**Lattice parameter a and minimum optical phonon frequency for a set of crystals of space group P6_3/mmc that contain selenium**

For this part of the work we calculated the lattice parameter a and minimum optical phonon frequency of 7 crystals of space group P6_3/mmc that contain selenium, using rVV10 as implemented in VASP, and the results are collected in the table below.

| crystal | a (Å) | min. optical phonon at Γ (cm⁻¹) |
|---|---|---|
| MoSe2 | 3.36 | 24.78 |
| TiSe2 | 3.54 | 21.16 |
| WSe2 | 3.36 | 20.57 |
| ZrSe2 | 3.74 | 18.80 |
| InSe | 4.12 | 18.19 |
| HfSe2 | 3.71 | 16.94 |
| GaSe | 3.85 | 11.63 |

The table suggests that a larger lattice parameter a goes, more often than not, with a lower minimum optical phonon frequency. The comparison between TiSe2 and WSe2 runs the other way. Although the lattice parameter a of TiSe2 is larger, at 3.54 Å against 3.36 Å, its minimum optical phonon frequency is higher, at 21.16 cm⁻¹ against 20.57 cm⁻¹.